## Point defects in crystals that contain oxygen: maximum atomic spin moment and maximum gap near the Fermi level

For 10 point defects in crystals that contain oxygen, the maximum atomic spin moment and maximum gap near the Fermi level listed here come from calculations with mTASK, carried out in VASP 6.6.1. The geometry of each crystal came from an earlier relaxation with r2SCAN, a method other than the one used for the values here.

| crystal | crystal structure | defect | max. spin moment of an atom (μB) | max. gap near the Fermi level (eV) |
|---|---|---|---|---|
| MgO2 | Pa-3 | 6.25% B | 0.1 | 3.04 |
| Ag3SeNO3 | R3c | Bi-doped, cell of 32 atoms | 0.2 | 0.80 |
| ScTaPb2O6 | Pmm2 | 16.7% Cl | 0.2 | 2.38 |
| Mg3ZnGe2O8 | R-3m | Sb-doped, cell of 28 atoms | 0.2 | 1.81 |
| Sr3AlO4F | I4/mcm | Cd-doped, cell of 36 atoms | 0.2 | 5.17 |
| BaTiO3 | P4mm | W-doped, cell of 40 atoms | 0.5 | 2.43 |
| LiTaO3 | R3c | Al-doped, cell of 40 atoms | 0.6 | 3.23 |
| WO3 | P4/nmm | 25% Hf | 0.8 | 2.14 |
| CaAl2O4 | P2_1/m | Sc-doped, cell of 28 atoms | 0.9 | 5.20 |
| ZnO | zinc blende | Pd-doped, cell of 32 atoms | 1.2 | 1.18 |

The maximum gap near the Fermi level and the maximum atomic spin moment show no clear connection in this table. Close as Cd-doped Sr3AlO4F and Sc-doped CaAl2O4 are in maximum gap near the Fermi level (5.17 eV and 5.20 eV), they stand well apart in maximum atomic spin moment: 0.2 μB for Cd-doped Sr3AlO4F, 0.9 μB for Sc-doped CaAl2O4.